Here you will find 14 crystals of space group Fdd2 with their volume per atom and band gap, each value calculated using r2SCAN as implemented in VASP.

| crystal | volume per atom (Å³) | band gap (eV) |
|---|---|---|
| PdPtSi4 | 15.9 | 0.00 |
| ZrP2S6 | 27.9 | 2.41 |
| As2O3 | 17.9 | 4.00 |
| NbVN2 | 9.8 | 0.00 |
| VSiGe | 13.5 | 0.00 |
| Cs2Se | 48.3 | 2.28 |
| TaSiGe | 15.4 | 0.00 |
| Nb3AsP2 | 16.5 | 0.00 |
| TiSiGe | 14.9 | 0.00 |
| WMo3N4 | 10.1 | 0.00 |
| WSiGe | 14.2 | 0.00 |
| HfP2S6 | 27.4 | 2.72 |
| Sb2O3 | 22.2 | 3.49 |
| TiP2S6 | 26.1 | 1.67 |

Of all entries, Cs2Se has the largest volume per atom (48.3 Å³) and NbVN2 has the smallest volume per atom (9.8 Å³). The volume per atom mostly follows the band gap. Crystals whose band gap is larger generally show a larger volume per atom. There are exceptions, As2O3 among them. Its band gap (4.00 eV) is larger than that of Cs2Se (2.28 eV), while its volume per atom (17.9 Å³) is smaller than that of Cs2Se (48.3 Å³). The series TiP2S6 26.1 Å³, ZrP2S6 27.9 Å³, HfP2S6 27.4 Å³ replaces one element by the next one down its group each time. The volume per atom does not change in one direction throughout.